On the density of states near the Fermi level, minimum optical phonon frequency and mean nearest-neighbour distance of crystals of space group P-6m2

For 8 crystals of space group P-6m2, the density of states near the Fermi level, minimum optical phonon frequency and mean nearest-neighbour distance were calculated with rVV10 using the unnamed code, and the results are gathered in the following table.

```
crystal  DOS within 0.2 eV of the Fermi level (states/eV per atom)  min. optical phonon at Γ (cm⁻¹)  mean nearest-neighbour distance (Å)
InBN2                                                        0.115                             -277                                1.887
ReSnS4                                                       0.387                               27                                2.533
ScBN2                                                        0.418                             -427                                1.841
TaWSe4                                                       0.450                               19                                2.603
PtMoTe4                                                      0.489                               22                                2.772
TaWTe4                                                       0.541                               20                                2.802
TaSnS4                                                       0.566                              -57                                2.573
NbFeS4                                                       0.701                               19                                2.406
```

There is a general tendency for the mean nearest-neighbour distance to increase along with the minimum optical phonon frequency: a higher minimum optical phonon frequency usually goes together with a larger mean nearest-neighbour distance. ReSnS4 runs against this tendency: its minimum optical phonon frequency of 27 cm⁻¹ is higher than that of TaWSe4 (19 cm⁻¹), yet its mean nearest-neighbour distance, 2.533 Å, is smaller than the 2.603 Å found for TaWSe4. Within this set, ReSnS4 has the highest minimum optical phonon frequency, at 27 cm⁻¹, whereas ScBN2 has the lowest minimum optical phonon frequency, at -427 cm⁻¹. The phonon frequencies listed in the table follow the usual convention, by which an imaginary frequency is given as a negative number, and the presence of such a mode means that the structure is unstable in this form.